Listed below are 13 crystals that contain carbon with their minimum direct gap, density and volume per atom, as calculated with PBE+D3(BJ) in CP2K 2026.2.

| crystal | structure | minimum direct gap (eV) | density (g/cm³) | volume per atom (Å³) |
|---|---|---|---|---|
| SnC | P6_3mc | 1.620 | 6.68 | 16.257 |
| SiC | P6_3mc | 3.419 | 3.25 | 10.231 |
| SnC | wurtzite | 1.476 | 6.65 | 16.315 |
| SiC | R3m | 3.429 | 3.25 | 10.250 |
| Si5GeC6 | P31m | 2.421 | 3.74 | 10.546 |
| GeSnCO | R3m | 1.585 | 6.05 | 15.063 |
| SnC | P6_3/mmc | 1.055 | 4.83 | 22.494 |
| SnC | zinc blende | 1.361 | 6.64 | 16.352 |
| SiC | wurtzite | 4.032 | 3.25 | 10.238 |
| SiC | Pnnm | 1.922 | 3.10 | 10.730 |
| Al4C3 | R-3m | 2.066 | 3.03 | 11.264 |
| CsLuC2O6 | C2/c | 4.598 | 4.61 | 15.426 |
| Si5PbC6 | P31m | 2.645 | 5.11 | 11.373 |

The table showed a tendency for crystals of larger minimum direct gap to have a smaller volume per atom. Compared with Si5GeC6, CsLuC2O6 had a larger minimum direct gap, 4.598 eV against 2.421 eV, but a larger volume per atom, 15.426 Å³ against 10.546 Å³, contrary to the tendency.

The minimum direct gap ranged from 1.055 eV for SnC (P6_3/mmc) to 4.598 eV for CsLuC2O6. A mean minimum direct gap of 1.419 eV was found for the 5 crystals that contain tin, compared with 3.067 eV for the remainder.